### Maximum gap near the Fermi level and maximum atomic spin moment of point defects in crystals that contain oxygen

This exercise uses 13 point defects in crystals that contain oxygen. Their maximum gap near the Fermi level and maximum atomic spin moment come from calculations with AM05 in Quantum ESPRESSO. All structures were first relaxed. This was done with PBE.

| crystal | crystal structure | defect | max. gap near the Fermi level (eV) | max. spin moment of an atom (μB) |
|---|---|---|---|---|
| RbClO3 | R3m | Rb vacancy, cell of 34 atoms | 5.39 | 0.03 |
| YAlO3 | R-3c | Cd-doped, cell of 40 atoms | 4.41 | 0.10 |
| ScAl2InO6 | R3 | W-doped, cell of 40 atoms | 3.11 | 1.30 |
| Zr3HfO8 | Pmm2 | Bi-doped, cell of 24 atoms | 3.11 | 0.13 |
| Cs3ScV2O8 | P-3m1 | Cs vacancy (12-fold site), cell of 27 atoms | 3.07 | 0.08 |
| YTaO4 | P2/c | 12.5% N | 2.66 | 0.54 |
| Lu2TaNbSi4O16 | P-4m2 | Si vacancy (site 1 of 3), cell of 23 atoms | 2.62 | 0.59 |
| KAlMo2O8 | P-3m1 | Mo interstitial, cell of 37 atoms | 1.88 | 1.00 |
| Nb2O5 | C2/c | Nb vacancy, cell of 27 atoms | 1.73 | 1.10 |
| WMoPb2O8 | I-4 | In-doped, cell of 24 atoms | 1.33 | 0.20 |
| SrTiO3 | Cm | 25% V, +0.75% biaxial strain in the (11-20) plane | 1.21 | 0.57 |
| MnO | R-3m | Mn vacancy, cell of 27 atoms | 0.59 | 3.96 |
| CrBiO3 | R32 | Bi vacancy, cell of 29 atoms | 0.36 | 2.38 |

Sort the crystals by maximum atomic spin moment. The maximum gap near the Fermi level then mostly falls. So a larger maximum atomic spin moment tends to mean a smaller maximum gap near the Fermi level. Compare W-doped ScAl2InO6 and In-doped WMoPb2O8. The maximum atomic spin moment is larger for W-doped ScAl2InO6, 1.30 μB against 0.20 μB. Still, the maximum gap near the Fermi level of W-doped ScAl2InO6 is larger, 3.11 eV against 1.33 eV.